## Crystals of three elements: shear modulus, elastic constant C11 and maximum zone-centre phonon frequency without LO shift

The table lists shear modulus, elastic constant C11 and maximum zone-centre phonon frequency without LO shift for 10 crystals of three elements, calculated with PET-OMAD-S in UPET.

| crystal | shear modulus (GPa) | C11 (GPa) | max. phonon at Γ, no LO shift (cm⁻¹) |
|---|---|---|---|
| In2TeS (R-3m) | 18 | 75.8 | 144.29 |
| SrAg2Ge2 (I4/mmm) | 33 | 115.5 | 227.66 |
| RuWSi (half-Heusler) | 63 | 295.6 | 304.69 |
| GaIn3P4 (P-43m) | 32 | 95.6 | 326.24 |
| SiGe4Sn (I-4m2) | 32 | 109.5 | 365.32 |
| GaAl3As4 (P-4m2) | 37 | 123.2 | 380.15 |
| ZrSiO (P4/nmm) | 110 | 308.9 | 523.39 |
| Zr5CN4 (R-3m) | 139 | 410.1 | 597.68 |
| ZrTaC2 (P4/mmm) | 162 | 459.4 | 636.22 |
| YAsO4 (I4_1/a) | 63 | 251.6 | 786.76 |

The shear modulus and the maximum zone-centre phonon frequency without LO shift tend to rise together: a higher shear modulus mostly comes with a higher maximum zone-centre phonon frequency without LO shift. Compare RuWSi and SiGe4Sn: the shear modulus is higher for RuWSi (63 GPa, against 32 GPa), but the maximum zone-centre phonon frequency without LO shift is lower (304.69 cm⁻¹, against 365.32 cm⁻¹).

Zr5CN4 and YAsO4 likewise go against the tendency. The shear modulus of Zr5CN4 is higher (139 GPa against 63 GPa), and still its maximum zone-centre phonon frequency without LO shift is lower (597.68 cm⁻¹ against 786.76 cm⁻¹). Averaged over the 3 crystals that contain zirconium, the maximum zone-centre phonon frequency without LO shift is 585.76 cm⁻¹. The remaining crystals average 362.16 cm⁻¹.